For each of 16 films that contain tellurium, the minimum direct gap, mean nearest-neighbour distance and electron affinity were calculated with r2SCAN+rVV10, using the unnamed plane-wave code, and are entered in the table.

<table>
<tr><th>crystal</th><th>crystal structure</th><th>film</th><th>minimum direct gap (eV)</th><th>mean nearest-neighbour distance (Å)</th><th>electron affinity (eV)</th></tr>
<tr><td>Cu2GeTeS2(100)</td><td>Imm2</td><td>7.8 Å</td><td>0.5</td><td>2.276</td><td>4.67</td></tr>
<tr><td>RuTeSe(010)</td><td>Pmn2_1</td><td>18.5 Å</td><td>0.5</td><td>2.492</td><td>4.60</td></tr>
<tr><td>Sc2GeTe3Se(010)</td><td>Imm2</td><td>14.5 Å</td><td>0.6</td><td>2.712</td><td>4.19</td></tr>
<tr><td>SnPb2Te2Se(10-10)</td><td>P-3m1</td><td>15.7 Å</td><td>0.6</td><td>2.995</td><td>3.85</td></tr>
<tr><td>ZnTe(11-20)</td><td>P6_422</td><td>11.4 Å</td><td>0.7</td><td>2.612</td><td>4.30</td></tr>
<tr><td>Lu2Tl5Bi3Te10(11-20)</td><td>–</td><td>11 Å, Lu at the surface</td><td>0.9</td><td>3.058</td><td>3.99</td></tr>
<tr><td>Sc2Tl5Bi3Te10(11-20)</td><td>–</td><td>11 Å, Sc at the surface</td><td>0.9</td><td>3.018</td><td>4.07</td></tr>
<tr><td>PbTe(110)</td><td>rock salt</td><td>13.5 Å</td><td>1.1</td><td>3.075</td><td>3.89</td></tr>
<tr><td>ZnInAsTe(11-20)</td><td>R3m</td><td>10.7 Å</td><td>1.1</td><td>2.518</td><td>4.12</td></tr>
<tr><td>Zn4TeSe2S(100)</td><td>I-42m</td><td>14.2 Å</td><td>1.1</td><td>2.355</td><td>3.83</td></tr>
<tr><td>HgZnTe2(110)</td><td>I-42d</td><td>13.4 Å</td><td>1.2</td><td>2.653</td><td>4.01</td></tr>
<tr><td>Pb5Te3Se2(11-20)</td><td>R-3m</td><td>4.5 Å</td><td>1.5</td><td>2.926</td><td>3.35</td></tr>
<tr><td>CdPbTe2(11-20)</td><td>R-3m</td><td>4.5 Å</td><td>1.7</td><td>2.850</td><td>3.85</td></tr>
<tr><td>BeCdTeSe(11-20)</td><td>P3m1</td><td>12.5 Å</td><td>2.0</td><td>2.356</td><td>3.69</td></tr>
<tr><td>MgZn2Te3(11-20)</td><td>P3m1</td><td>6.7 Å</td><td>2.4</td><td>2.619</td><td>3.49</td></tr>
<tr><td>MgZnTe2(110)</td><td>I-42d</td><td>11.1 Å</td><td>2.6</td><td>2.642</td><td>3.25</td></tr>
</table>

Where the electron affinity is larger, the minimum direct gap tends to be smaller. The trend fails for ZnInAsTe(11-20) and SnPb2Te2Se(10-10). Although the electron affinity of ZnInAsTe(11-20) is larger (4.12 eV, against 3.85 eV), its minimum direct gap is larger, at 1.1 eV against 0.6 eV.